Using GPAW, PBE+D3(BJ) calculations were carried out for 7 crystals of three elements. The table holds their calculated density, volume per atom and band gap.

```
crystal   structure  density (g/cm³)  volume per atom (Å³)  band gap (eV)
MgAl2H8       P-3m1            1.088                 11.98           4.48
HfTiF8           P2            4.269                 14.72           4.63
SbSI           Pnma            5.402                 28.77           1.56
ZnCd2I6       P-3m1            5.674                 34.20           1.78
Bi7AsSe4       P3m1            8.837                 29.03           0.00
Bi7AsTe4       P3m1            8.855                 32.01           0.00
WAsBr         P-3m1            9.550                 19.63           0.00
```

The 3 crystals that contain arsenic had a mean band gap of 0.00 eV. The others had a mean of 3.11 eV. The band gap mostly fell as the density rose across the table. Against this, HfTiF8 had a higher density than MgAl2H8 (4.269 g/cm³ and 1.088 g/cm³), while its band gap was larger (4.63 eV and 4.48 eV).